## Computed values for crystals that contain zirconium: band gap and maximum instantaneous d-shell moment

Using w2dynamics 1.1.5 on the bands of Quantum ESPRESSO 7.5 with PBEsol+DMFT, the band gap and maximum instantaneous d-shell moment were calculated for 6 crystals that contain zirconium, and the results are gathered in the table. Before these calculations, all structures were relaxed with r2SCAN+D3(BJ). DMFT describes the paramagnet at 600 K. The mean atomic mass is not a calculated result but follows directly from the chemical formula.

<table>
<tr><th>crystal</th><th>structure</th><th>mean atomic mass (u)</th><th>band gap (eV)</th><th>max. instantaneous moment of a d shell (μB)</th></tr>
<tr><td>ZrTiSe2S4</td><td>Pm</td><td>53</td><td>0.48</td><td>1.48</td></tr>
<tr><td>ZrTiS6</td><td>Pm</td><td>41</td><td>0.73</td><td>1.48</td></tr>
<tr><td>ZrTiTe4</td><td>P2/m</td><td>108</td><td>0.00</td><td>1.54</td></tr>
<tr><td>Zr2TiVS8</td><td>P-3m1</td><td>45</td><td>0.00</td><td>1.90</td></tr>
<tr><td>Zr3TiSe4S4</td><td>Cm</td><td>64</td><td>0.42</td><td>1.43</td></tr>
<tr><td>ZrHfV2Se8</td><td>C2/m</td><td>84</td><td>0.00</td><td>2.03</td></tr>
</table>

There is a general trend for the maximum instantaneous d-shell moment to be smaller where the band gap is larger. ZrTiS6 does not fit this tendency: its band gap is larger than that of Zr3TiSe4S4 (0.73 eV against 0.42 eV), yet its maximum instantaneous d-shell moment is larger (1.48 μB against 1.43 μB).